For 12 crystals of space group P2/m that contain aluminium I calculated the density and mean nearest-neighbour distance with r2SCAN, using VASP, and the following table sets out the results. Unlike the other values, the mean atomic mass follows from the chemical formula and not from the calculations.

| crystal | density (g/cm³) | mean atomic mass (u) | mean nearest-neighbour distance (Å) |
|---|---|---|---|
| Li3Al5 | 2.0 | 19 | 2.7717 |
| Mg3Al5 | 2.4 | 26 | 2.8867 |
| MgAlSi4 | 2.5 | 27 | 2.4969 |
| TiAl8CoNi4 | 4.9 | 40 | 2.4338 |
| Al5InN6 | 5.1 | 28 | 2.0322 |
| Sc2AlGa3N6 | 5.7 | 34 | 2.1232 |
| Y2AlGaN4 | 5.9 | 41 | 2.2170 |
| YScAlInN4 | 5.9 | 41 | 2.2031 |
| Al8CoNi4Pt | 6.3 | 50 | 2.4166 |
| InAlN2 | 6.7 | 42 | 2.1277 |
| Al7Co5Pt2 | 8.4 | 62 | 2.4739 |
| AlWMo2 | 10.8 | 101 | 2.6678 |

Where the mean atomic mass is higher, the density is mostly higher as well. Compare TiAl8CoNi4 and Al5InN6. The mean atomic mass is 40 u for TiAl8CoNi4 and 28 u for Al5InN6, the density 4.9 g/cm³ and 5.1 g/cm³. Here the crystal with the higher mean atomic mass has the lower density, contrary to the trend. Density is mass over volume per atom, so TiAl8CoNi4 can be less dense than Al5InN6 with heavier atoms only because each atom takes more room, at 13.59 Å³ against 9.01 Å³.